## Calculated mean nearest-neighbour distance and density of crystals that contain sulfur

We begin with a table of 12 crystals that contain sulfur and their mean nearest-neighbour distance and density. The values come from calculations with r2SCAN, carried out in the unnamed code.

| crystal | structure | mean nearest-neighbour distance (Å) | density (g/cm³) |
|---|---|---|---|
| Cs2S | P6_3/mmc | 3.5440 | 4.29 |
| Sr3Nb2S7 | C2/m | 2.5879 | 3.93 |
| ZnCd2TeS2 | Cm | 2.5000 | 5.08 |
| VCuS2 | P-3m1 | 2.4675 | 4.87 |
| YCuS2 | Pnma | 2.3834 | 4.44 |
| Zn3CdS4 | Pmm2 | 2.3601 | 4.34 |
| AlWSeS3 | Amm2 | 2.3404 | 5.38 |
| ZnCu2PbS4 | I-4 | 2.3349 | 5.31 |
| HfPbSO2 | P4/mmm | 2.3307 | 8.57 |
| CuInS2 | P6_3/mmc | 2.2464 | 4.42 |
| Zn3BeSeS3 | R3m | 2.2311 | 4.17 |
| BaSO3 | P2_1/m | 1.7864 | 4.41 |

Among the crystals in the table, HfPbSO2 has the highest density (8.57 g/cm³), and Sr3Nb2S7 has the lowest density (3.93 g/cm³). Knowing the mean nearest-neighbour distance of a crystal here tells us little about its density.